Comparison of tin-doped crystals by calculated maximum gap near the Fermi level, distance to the site's neighbours and change in volume per atom

The maximum gap near the Fermi level, distance to the site's neighbours and change in volume per atom of 20 tin-doped crystals are listed in the table below. All values were calculated with LDA in VASP.

```
crystal     crystal structure                                                                defect  max. gap near the Fermi level (eV)  mean distance to neighbours (Å)  change in volume (%)
ScAl2GaO6                  R3                                            Sn-doped, cell of 40 atoms                                 3.4                             2.19                 2.689
GaInO3               P6_3/mmc                                            Sn-doped, cell of 30 atoms                                 1.5                             2.11                 1.161
GeO2                 P4_2/mnm                                            Sn-doped, cell of 48 atoms                                 1.5                             2.01                 1.725
SiO2                   rutile                                            Sn-doped, cell of 24 atoms                                 4.5                             1.97                 6.727
LaScAlBiO6                 R3                                            Sn-doped, cell of 40 atoms                                 2.3                             2.05                 2.174
SiGe                     P3m1                                            Sn-doped, cell of 36 atoms                                 0.2                             2.53                 1.383
Mg2ZnO3                 P-3m1  Sn-doped, +1.2% biaxial strain in the (0001) plane, cell of 24 atoms                                 1.2                             2.28                 3.702
SiC               zinc blende                                            Sn-doped, cell of 54 atoms                                 1.3                             2.07                 1.717
Al6As5P                    Cm                                            Sn-doped, cell of 24 atoms                                 0.3                             2.58                 2.208
Al5GaSb6                 P3m1                                            Sn-doped, cell of 36 atoms                                 0.5                             2.84                 1.559
WSe2                 P6_3/mmc                                            Sn-doped, cell of 24 atoms                                 0.4                             2.91                 1.575
Al3GaSb4                P-4m2                                            Sn-doped, cell of 32 atoms                                 0.6                             2.62                -0.010
In2O3                    R-3c                                            Sn-doped, cell of 40 atoms                                 1.1                             2.10                 0.605
Al3Ga2Sb5                 R3m                                            Sn-doped, cell of 30 atoms                                 0.3                             2.60                -0.043
BaZrO3       cubic perovskite                                            Sn-doped, cell of 40 atoms                                 3.3                             2.07                -0.547
BaTiO3       cubic perovskite                                            Sn-doped, cell of 40 atoms                                 1.9                             2.04                 1.457
Ta2O5                    Cmmm                                            Sn-doped, cell of 28 atoms                                 2.3                             2.04                 1.085
ScInCu2O4               P-3m1                                            Sn-doped, cell of 32 atoms                                 0.7                             2.15                 2.000
LaYTa2O8                   P2                                            Sn-doped, cell of 24 atoms                                 4.0                             2.09                 0.563
AlGa2InO6                  R3                                            Sn-doped, cell of 40 atoms                                 2.5                             2.17                 0.792
```

Across the table, a larger maximum gap near the Fermi level mostly coincides with a smaller distance to the site's neighbours. An exception to this tendency is provided by Sn-doped ScAl2GaO6 and Sn-doped GeO2: Sn-doped ScAl2GaO6 has the larger maximum gap near the Fermi level of the two (3.4 eV against 1.5 eV), yet its distance to the site's neighbours (2.19 Å) is larger than that of Sn-doped GeO2 (2.01 Å). The tendency is also broken by Sn-doped AlGa2InO6 and Sn-doped SiC. The maximum gap near the Fermi level of Sn-doped AlGa2InO6 (2.5 eV) is larger than that of Sn-doped SiC (1.3 eV), but the distance to the site's neighbours of Sn-doped AlGa2InO6 (2.17 Å) is larger than the 2.07 Å reported for Sn-doped SiC.